Maximum atomic spin moment and band gap on the k-point mesh of selected crystals of four elements

The following table summarizes calculated maximum atomic spin moment and band gap on the k-point mesh for 15 crystals of four elements. The calculations employed r2SCAN as implemented in VASP 6.6.1. All calculations were performed on structures previously relaxed at the PBE+U level. Gaps under 0.1 eV are given as zero. The mean atomic mass listed in the table is derived from the composition rather than from the calculations.

| crystal | max. spin moment of an atom (μB) | gap on the k-point mesh (eV) | mean atomic mass (u) |
|---|---|---|---|
| KNiSi2O6 (C2/c) | 1.44 | 0.0 | 25.0 |
| YCr3Co4O12 (Im-3) | 2.97 | 0.3 | 33.6 |
| KVZnF7 (Cmcm) | 1.00 | 0.8 | 28.8 |
| Sr2MnFeO5 (Fmmm) | 3.93 | 0.0 | 40.7 |
| K6CoGe2O8 (P-1) | 2.62 | 1.3 | 33.3 |
| KMnAl10O17 (R3m) | 3.85 | 0.0 | 21.9 |
| Sr7MnNi2O12 (C2) | 3.69 | 0.0 | 44.4 |
| LiNiSiO4 (Imma) | 0.90 | 0.2 | 22.5 |
| CaVNiO4 (Pmmn) | 1.60 | 0.7 | 30.5 |
| VAl2P3O12 (C2) | 1.83 | 1.8 | 21.7 |
| Ca2Cr3CdO9 (P2_1/m) | 2.28 | 0.0 | 32.8 |
| Ca2CrGaO5 (Ima2) | 2.79 | 1.7 | 31.3 |
| Mg2GaNiO5 (Ima2) | 0.97 | 0.0 | 28.6 |
| Rb4FeGe2O7 (P-1) | 3.64 | 1.8 | 46.8 |
| Ba2VFeO5 (Cc) | 3.76 | 0.5 | 51.3 |

The band gap on the k-point mesh and the maximum atomic spin moment do not appear to be correlated in any systematic way for these crystals. The 3 crystals that contain manganese have a mean band gap on the k-point mesh of 0.0 eV, compared with 0.8 eV for the remaining entries.